## Debye temperature, shear modulus and maximum zone-centre phonon frequency without LO shift of crystals that contain iron

The Debye temperature, shear modulus and maximum zone-centre phonon frequency without LO shift of 12 crystals that contain iron were calculated with MACE-MPA-0 in MACE, and the results are collected in the following table.

```
crystal      structure  elastic Debye temperature (K)  shear modulus (GPa)  max. phonon at Γ, no LO shift (cm⁻¹)
FeNiBi2           Cmmm                         184.64                24.55                                171.05
FePd3             Pmmn                         298.21                50.21                                210.10
MnFePdPt          Cmmm                         316.32                63.05                                234.95
ScFeO3             R32                         588.26                68.27                                596.05
MnFe2Ni           P3m1                         437.28                72.96                                233.76
Fe2CoPt           P4mm                         365.60                77.72                                253.34
Fe3Co5            Pmm2                         456.26                79.44                                272.78
MnFe2Ni3          P2/m                         472.97                85.50                                269.17
Fe3Ni5PdPt3       Pmmm                         378.96                87.80                                244.82
FeCo2Ni4Pd       P-4m2                         472.87                95.41                                241.44
FeNi7            Fm-3m                         494.89                96.43                                283.67
FeMoB2          Pmc2_1                         650.69               131.90                                721.07
```

Among these crystals, FeMoB2 has the highest maximum zone-centre phonon frequency without LO shift (721.07 cm⁻¹) and FeNiBi2 the lowest maximum zone-centre phonon frequency without LO shift (171.05 cm⁻¹). A higher maximum zone-centre phonon frequency without LO shift is, for most entries, accompanied by a higher Debye temperature. This does not apply to every pair. Fe2CoPt has a higher maximum zone-centre phonon frequency without LO shift than MnFe2Ni (253.34 cm⁻¹ and 233.76 cm⁻¹) and nevertheless a lower Debye temperature (365.60 K and 437.28 K).